### Crystals of space group P3m1 that contain nitrogen compared by maximum zone-centre phonon frequency without LO shift, minimum optical phonon frequency and formation energy

The table below lists the maximum zone-centre phonon frequency without LO shift, minimum optical phonon frequency and formation energy of 10 crystals of space group P3m1 that contain nitrogen. All values were calculated with PBE in Quantum ESPRESSO.

| crystal | max. phonon at Γ, no LO shift (cm⁻¹) | min. optical phonon at Γ (cm⁻¹) | formation energy (eV/atom) |
|---|---|---|---|
| GaAlN2 | 685.5 | 182 | −0.9273 |
| ScAlInN3 | 646.8 | 125 | −0.8341 |
| YGaN2 | 612.3 | 119 | −0.8167 |
| ScInPN | 453.7 | 92 | −0.6464 |
| AlWN2 | 750.2 | 174 | −0.5921 |
| InAlN2 | 692.5 | 144 | −0.5309 |
| TiHgN2 | 782.6 | 52 | −0.2212 |
| TiCdSbN | 798.6 | 68 | −0.0537 |
| CdSiSbN | 838.0 | 66 | 0.1099 |
| In3BN4 | 1145.6 | −306 | 0.2545 |

In3BN4 has the highest formation energy in the table (0.2545 eV/atom), and GaAlN2 the lowest (−0.9273 eV/atom). The maximum zone-centre phonon frequency without LO shift and the formation energy tend to go together in this table: a higher maximum zone-centre phonon frequency without LO shift usually comes with a higher formation energy. The trend does not hold for GaAlN2 and ScInPN. The maximum zone-centre phonon frequency without LO shift is 685.5 cm⁻¹ for GaAlN2 and 453.7 cm⁻¹ for ScInPN, while the formation energy is −0.9273 eV/atom and −0.6464 eV/atom respectively, so the formation energy of GaAlN2 is lower.

When a negative frequency appears in the phonon table, it should not be taken literally. It marks an imaginary frequency, and that in turn means the structure is not stable as it stands.